**Table of distance to the site's neighbours and change in volume per atom for zinc-doped crystals**

Here we collect calculated distance to the site's neighbours and change in volume per atom for 17 zinc-doped crystals. The calculations used SevenNet-0+D3(BJ) and were run in SevenNet.

| crystal | crystal structure | defect | mean distance to neighbours (Å) | change in volume (%) |
|---|---|---|---|---|
| GaInS2 | R3m | Zn-doped, cell of 28 atoms | 2.37 | -1.317 |
| MgCd5TeSe5 | Cm | Zn-doped, cell of 36 atoms | 2.49 | -1.297 |
| MgIn4HgS8 | F-43m | Zn-doped, cell of 56 atoms | 2.35 | -1.143 |
| In4TeSe2S | P3m1 | Zn-doped, cell of 32 atoms | 2.54 | -0.879 |
| Ga4Se3S | P3m1 | Zn-doped, +2% biaxial strain in the (0001) plane, cell of 32 atoms | 2.46 | -0.468 |
| Ga2InP3 | P3m1 | Zn-doped, cell of 24 atoms | 2.37 | -0.127 |
| AlGaSeS | P3m1 | Zn-doped, cell of 32 atoms | 2.36 | -0.125 |
| GaInAs2 | Amm2 | Zn-doped, cell of 32 atoms | 2.47 | -0.046 |
| AlGaIn2P4 | P3m1 | Zn-doped, cell of 32 atoms | 2.40 | 0.011 |
| GaAl3As4 | P-4m2 | Zn-doped, cell of 32 atoms | 2.46 | 0.146 |
| GaP | wurtzite | Zn-doped, cell of 36 atoms | 2.36 | 0.168 |
| Ga3InN4 | P6_3mc | Zn-doped, cell of 32 atoms | 2.03 | 0.953 |
| Al3Ga2InN6 | P3m1 | Zn-doped, cell of 36 atoms | 2.06 | 1.279 |
| AlGaIn2O6 | P-6m2 | Zn-doped, cell of 40 atoms | 2.05 | 1.320 |
| CsAlO2 | Fd-3m | Zn-doped, cell of 32 atoms | 1.95 | 1.664 |
| Al3GaO6 | R3 | Zn-doped, cell of 40 atoms | 2.09 | 1.975 |
| ScAl2InO6 | P-3m1 | Zn-doped, cell of 30 atoms | 2.06 | 2.236 |

The change in volume per atom and the distance to the site's neighbours tend to move in opposite directions here: a larger change in volume per atom usually comes with a smaller distance to the site's neighbours. Zn-doped GaAl3As4 and Zn-doped MgIn4HgS8 go against this trend. Zn-doped GaAl3As4 has the larger change in volume per atom of the two (0.146 % against -1.143 %), yet its distance to the site's neighbours (2.46 Å) is larger than that of Zn-doped MgIn4HgS8 (2.35 Å). The change in volume per atom is largest for Zn-doped ScAl2InO6 (2.236 %) and smallest for Zn-doped GaInS2 (-1.317 %). Averaged over the 4 crystals that contain oxygen, the change in volume per atom is 1.799 %. For the remaining crystals the mean is -0.219 %.